Films with (100) faces that contain oxygen: surface energy and mean nearest-neighbour distance

The following values of the surface energy and mean nearest-neighbour distance refer to 16 films with (100) faces that contain oxygen and were obtained from MACE-MPA-0 calculations performed with MACE.

| crystal | crystal structure | film | surface energy (J/m²) | mean nearest-neighbour distance (Å) |
|---|---|---|---|---|
| SrBiBrO2(100) | Cmcm | 8.8 Å | 0.91 | 2.454 |
| BaSrCuO3(100) | C2/m | 6.5 Å | 0.42 | 2.187 |
| ThGeO4(100) | I4_1/amd | 10.9 Å | 0.77 | 1.868 |
| HfO2(100) | P4_2/mnm | 9.7 Å | 1.12 | 2.019 |
| MgGeO3(100) | C2/m | 18.5 Å | 0.28 | 1.827 |
| MgO(100) | P4_2/mnm | 5.6 Å | 0.82 | 1.876 |
| CuBiSeO(100) | P4/nmm | 5.9 Å | 0.40 | 2.325 |
| GaInO3(100) | C2/m | 19.1 Å | 0.40 | 1.927 |
| NbAlO4(100) | C2/m | 17.4 Å | 1.43 | 1.883 |
| VO2(100) | P4_2/mnm | 11.5 Å | 0.77 | 1.874 |
| MgSiO3(100) | C2/m | 15.5 Å | 0.86 | 1.786 |
| SiO2(100) | P4_32_12 | 5.1 Å | 0.66 | 1.639 |
| TiWO5(100) | Pmn2_1 | 7.6 Å | 0.49 | 1.818 |
| NaAgO2(100) | C2/m | 5.6 Å | 0.24 | 2.136 |
| LaTaSi2O8(100) | I-4m2 | 10.4 Å | 0.44 | 1.743 |
| Bi2Se2O(100) | P4/nmm | 8.1 Å | 0.24 | 2.511 |

MgO(100) and NbAlO4(100) have nearly the same mean nearest-neighbour distance, 1.876 Å and 1.883 Å, yet differ clearly in surface energy, with 0.82 J/m² against 1.43 J/m². For this set of crystals, knowing the mean nearest-neighbour distance gives little indication of the surface energy.